The densities of states near the Fermi level of crystals that contain gold

Calculations with LDA, run in SIESTA 5.4.2, supply the densities of states near the Fermi level of the 12 crystals that contain gold in the table. A prior relaxation with r2SCAN supplies the crystal structures for these calculations. Unlike the other columns, the mean atomic mass needs no calculation, since the formula fixes it.

```
crystal      structure  mean atomic mass (u)  DOS within 0.2 eV of the Fermi level (states/eV per atom)
Au7W             Fm-3m                195.33                                                      1.190
Au4Mo             I4/m                176.77                                                      1.174
NiAuSn          I4/mmm                124.79                                                      0.674
ZrAu2           I4/mmm                161.72                                                      0.582
NiAuPd4Sn2        Pmmm                114.85                                                      0.488
In4Au           I4/mmm                131.25                                                      0.412
Ga2InAu2      P6_3/mmc                129.64                                                      0.337
Cu3AuSn4          C2/m                107.81                                                      0.321
Cu3Au3Sn2        P-6m2                127.37                                                      0.265
SrAuSi3           I4mm                 73.77                                                      0.251
CsRbAgAuCl6      F-43m                 73.59                                                      0.235
Au3BiS4           C2/m                116.02                                                      0.206
```

The density of states near the Fermi level ranges from 0.206 states/eV per atom for Au3BiS4 to 1.190 states/eV per atom for Au7W. On the whole, the mean atomic mass grows with the density of states near the Fermi level: where the density of states near the Fermi level is higher, the mean atomic mass is mostly higher too. One exception involves NiAuSn and In4Au. Although NiAuSn has the higher density of states near the Fermi level, with 0.674 states/eV per atom against 0.412 states/eV per atom, its mean atomic mass of 124.79 u is lower than that of In4Au, 131.25 u.